### Crystals that contain silicon compared by band gaps

Below are the band gaps of 11 crystals that contain silicon. The values are results of r2SCAN0 calculations carried out with VASP. Before the calculations, the structures were relaxed using PBE. Values of the mean atomic mass follow from the composition and were not obtained from the calculations.

| crystal | structure | mean atomic mass (u) | band gap (eV) |
|---|---|---|---|
| TiSiO4 | Cmmm | 23 | 3.7 |
| SiGe7 | P3m1 | 67 | 1.4 |
| Si2CSO | Cc | 23 | 4.7 |
| Ti2PdPtSiGe | P-4m2 | 83 | 2.1 |
| SiSn6O8 | P6_3mc | 58 | 3.6 |
| SiGeO4 | Cmmm | 27 | 6.0 |
| SiSnC2 | P-4m2 | 43 | 2.8 |
| SiPbC2 | P-4m2 | 65 | 2.5 |
| Zn2SiSnN4 | Pc | 42 | 3.5 |
| TiSiN2O | Cc | 24 | 4.6 |
| Si3SnO8 | Fmm2 | 28 | 6.3 |

A larger band gap usually goes together with a lower mean atomic mass in this table. Si3SnO8 has a larger band gap than TiSiO4 (6.3 eV against 3.7 eV), but its mean atomic mass is higher (28 u against 23 u).

It should be kept in mind that these calculations do not establish whether each crystal can be made, and some are known only on paper.